## Calculated outward shift of the neighbours, defect formation energy and density of states near the Fermi level of point defects in crystals that contain lithium

Using GPAW 26.7.0 at the PBEsol level, I obtained the outward shift of the neighbours, defect formation energy and density of states near the Fermi level for 9 point defects in crystals that contain lithium, as tabulated below.

| crystal | crystal structure | defect | mean outward shift of neighbours (Å) | defect formation energy (eV) | DOS within 0.4 eV of the Fermi level (states/eV per atom) |
|---|---|---|---|---|---|
| LiFeP | P4/nmm | Fe vacancy, cell of 23 atoms | -0.03 | 1.672 | 0.49 |
| Li | R-3m | Li vacancy, +2% biaxial strain in the (111) plane, cell of 35 atoms | -0.04 | 0.639 | 0.47 |
| Li11Mg | P-6m2 | Mg vacancy, cell of 47 atoms | -0.01 | 0.698 | 0.46 |
| LiPd | WC type | Pd vacancy, cell of 35 atoms | -0.03 | 1.107 | 0.33 |
| Li2InAg | F-43m | Ag-on-Li antisite (next to 4 Ag and 4 Li), cell of 32 atoms | -0.01 | 0.397 | 0.32 |
| LiGaAg2 | Heusler | Li-on-Ga antisite, cell of 32 atoms | 0.01 | 0.221 | 0.27 |
| Li3Ga2 | R-3m | Ga-on-Li antisite (next to 7 Ga and 7 Li), cell of 35 atoms | 0.01 | 0.084 | 0.20 |
| Li15Si4 | I-43d | Si vacancy, cell of 37 atoms | 0.11 | -0.094 | 0.20 |
| Li4RhH4 | I4/m | Rh vacancy, cell of 35 atoms | 0.41 | 1.667 | 0.12 |

As a rule, though not without exceptions, the crystals with a larger outward shift of the neighbours are those whose density of states near the Fermi level is lower. Compare the Fe vacancy in LiFeP and the Li vacancy in Li. The outward shift of the neighbours of the Fe vacancy in LiFeP is larger (-0.03 Å against -0.04 Å), but its density of states near the Fermi level is higher (0.49 states/eV per atom against 0.47 states/eV per atom), contrary to the tendency. The Rh vacancy in Li4RhH4 shows the largest outward shift of the neighbours in the table, 0.41 Å, while the Li vacancy in Li shows the smallest, -0.04 Å. The defects are treated as neutral, and each energy assumes that atoms are exchanged with the pure elements.